Table of band gaps for crystals of space group Cm

This table lists the band gaps of 11 crystals of space group Cm, which I calculated with B3LYP in VASP 6.6.1. I took the crystal structures as relaxed with PBEsol and did not relax them again. The mean atomic mass is not a result of the calculations. It follows directly from each formula.

| crystal | mean atomic mass (u) | band gap (eV) |
|---|---|---|
| ScAl3N4 | 22.7 | 5.6 |
| GaAlN2 | 31.2 | 4.8 |
| ZrHfSnPb3O9 | 76.9 | 4.6 |
| YAl3N4 | 28.2 | 4.3 |
| GaInO3 | 46.5 | 3.4 |
| NbVO5 | 32.0 | 3.3 |
| Sc2AlInN4 | 36.0 | 2.9 |
| Sc2FeSbO6 | 36.4 | 2.5 |
| Al6Sb2As3P | 55.1 | 2.4 |
| MgZnCd2O4 | 47.3 | 2.3 |
| TaNb3As2P2 | 83.9 | 0.0 |

On the whole, a higher mean atomic mass goes with a smaller band gap in this table. Against this tendency, the band gap of ZrHfSnPb3O9 (4.6 eV) is larger than that of Sc2AlInN4 (2.9 eV), although ZrHfSnPb3O9 has a higher mean atomic mass (76.9 u against 36.0 u). The band gap is largest for ScAl3N4, at 5.6 eV, and smallest for TaNb3As2P2, at 0.0 eV.